Calculations with SevenNet-0 in SevenNet supplied the density and volume per atom for the 9 crystals of space group P6_3/mmc listed here. The column for mean atomic mass stands apart from the others, since it is obtained from the formula alone.

| crystal | density (g/cm³) | mean atomic mass (u) | volume per atom (Å³) |
|---|---|---|---|
| Au2Bi | 14.8 | 201.0 | 22.552 |
| WN | 15.9 | 98.9 | 10.352 |
| Pd2Ge | 10.3 | 95.2 | 15.329 |
| NbCo3 | 9.3 | 67.4 | 12.097 |
| TiGe | 4.5 | 60.2 | 22.287 |
| SiGe | 3.8 | 50.4 | 21.880 |
| Ti2AlC | 4.0 | 33.7 | 13.961 |
| Ca3BPO3 | 2.6 | 26.3 | 16.742 |
| Na2O | 2.6 | 20.7 | 13.314 |

No consistent connection between volume per atom and density can be read from these values. A crystal's density is simply the average mass of its atoms divided by the volume each atom occupies. If the mass is given in u and the volume in Å³, a factor of 1.6605 converts the result to g/cm³.